With PET-OMat-S+D3(BJ) in UPET, the elastic constant C13, mean nearest-neighbour distance and bulk modulus were calculated for 9 crystals of space group P3m1. The table collects the results.

```
crystal         C13 (GPa)  mean nearest-neighbour distance (Å)  bulk modulus (GPa)
Zn2TeS               33.6                                2.413                  59
SrAlGeH              23.9                                2.120                  53
W2Mo2Te3Se5          17.3                                2.582                  54
TiSn2Se5S            16.6                                2.640                  35
Mo4Te4Se3S           16.5                                2.589                  53
In2TeSe              15.3                                2.756                  27
TiSnSeS3             14.1                                2.518                  39
In8Te4Se3S           13.6                                2.740                  27
Al6Ga2Te2Se3S3       10.4                                2.456                  31
```

- A larger mean nearest-neighbour distance usually comes with a lower bulk modulus in this table, with some exceptions.
- One exception is Mo4Te4Se3S: its mean nearest-neighbour distance is larger than that of Al6Ga2Te2Se3S3 (2.589 Å against 2.456 Å), yet its bulk modulus is higher, at 53 GPa against 31 GPa.
- Of all entries, In2TeSe has the largest mean nearest-neighbour distance (2.756 Å) and SrAlGeH the smallest (2.120 Å).